Calculated band gap and formation energy for crystals of space group I2_12_12_1

We used VASP with PBEsol to calculate the band gap and formation energy of 7 crystals of space group I2_12_12_1. The table shows what came out. The mean atomic mass in the table is not a calculated result, since it follows directly from the formula.

| crystal | mean atomic mass (u) | band gap (eV) | formation energy (eV/atom) |
|---|---|---|---|
| LaHfNO2 | 72.7 | 2.39 | -2.9827 |
| SiSeS | 46.4 | 2.37 | -0.5288 |
| ZnCdSiO4 | 38.6 | 2.07 | -1.9686 |
| AlAgTeSe | 85.4 | 0.96 | -0.4197 |
| Al3AgAsPTe2 | 68.7 | 0.59 | -0.3587 |
| CdSnAsP | 84.3 | 0.00 | -0.0816 |
| CdCO | 46.8 | 0.00 | 0.2807 |

When we compare the band gap with the formation energy, we see that a larger band gap usually comes with a lower formation energy. This does not hold for SiSeS and ZnCdSiO4, though: the band gap of SiSeS is larger (2.37 eV compared with 2.07 eV), yet its formation energy is higher than that of ZnCdSiO4 (-0.5288 eV/atom compared with -1.9686 eV/atom). The 3 crystals that contain oxygen have a mean formation energy of -1.5569 eV/atom, compared with -0.3472 eV/atom for the others. If we only looked at the band gap, LaHfNO2 and SiSeS would seem alike (2.39 eV and 2.37 eV), but the formation energy separates them clearly (-2.9827 eV/atom against -0.5288 eV/atom). Looking at the formation energy, the two ends are CdCO (0.2807 eV/atom) and LaHfNO2 (-2.9827 eV/atom).